Computed mean nearest-neighbour distance, surface energy, band gap and ionisation energy in films that contain lead

Using CP2K with PBEsol, I calculated the mean nearest-neighbour distance, surface energy, band gap and ionisation energy of 7 films that contain lead, as listed below.

```
crystal	crystal structure	film	mean nearest-neighbour distance (Å)	surface energy (J/m²)	band gap (eV)	ionisation energy (eV)
PbTe(001)	rock salt	6.6 Å	3.030	0.20	1.019	4.2
CdPbTe2(11-20)	R-3m	6.6 Å	2.942	0.47	0.000	4.6
Pb4TeSe2S(100)	C2/m	14.2 Å	2.881	0.49	0.996	5.3
PbS(001)	rock salt	12.0 Å	2.783	0.26	1.163	4.5
SnPbTeS(100)	Pmmn	4.4 Å	2.761	0.27	0.869	4.5
SnPbSeS(11-20)	R3m	8.5 Å	2.731	0.34	0.878	4.4
CdPbSe2(10-10)	P6_3mc	7.3 Å	2.707	0.17	1.288	5.3
```

The band gap ranged from 0.000 eV for CdPbTe2(11-20) up to 1.288 eV for CdPbSe2(10-10). The surface energy and the band gap tended to move in opposite directions: where the surface energy was higher, the band gap was mostly smaller. This did not hold for Pb4TeSe2S(100) compared with SnPbTeS(100). With a higher surface energy of 0.49 J/m² against 0.27 J/m², Pb4TeSe2S(100) still had a larger band gap, 0.996 eV against 0.869 eV. For the 4 crystals that contain tellurium, the band gap averaged 0.721 eV, compared with 1.110 eV for the remaining ones.